Each of the 8 films with (110) faces below appears with its mean nearest-neighbour distance, ionisation energy and surface energy, computed with PBE in GPAW 26.7.0.

| crystal | crystal structure | film | mean nearest-neighbour distance (Å) | ionisation energy (eV) | surface energy (J/m²) |
|---|---|---|---|---|---|
| K2IBr(110) | P4/mmm | 5.9 Å | 3.4343 | 5.3 | 0.12 |
| SrTe(110) | rock salt | 7.1 Å | 3.3043 | 3.8 | 0.61 |
| LiInTe2(110) | I-42d | 6.9 Å | 2.7417 | 5.5 | 0.29 |
| BaSrO2(110) | P4/mmm | 8.2 Å | 2.6021 | 3.1 | 0.36 |
| AlAs(110) | zinc blende | 22.3 Å | 2.4729 | 5.3 | 0.71 |
| NaS2(110) | I-42d | 3.4 Å | 2.3181 | 5.3 | 0.20 |
| SiO2(110) | rutile | 9.0 Å | 1.7539 | 7.7 | 1.16 |
| HfSiO4(110) | F-43m | 11.7 Å | 1.6876 | 5.5 | 1.50 |

Among these crystals, the largest mean nearest-neighbour distance belongs to K2IBr(110), at 3.4343 Å, and the smallest to HfSiO4(110), at 1.6876 Å. Where the mean nearest-neighbour distance is larger, the surface energy is in most cases lower. For SrTe(110) and NaS2(110), the tendency is reversed. Although SrTe(110) has the larger mean nearest-neighbour distance (3.3043 Å against 2.3181 Å), its surface energy of 0.61 J/m² is higher than that of NaS2(110), 0.20 J/m².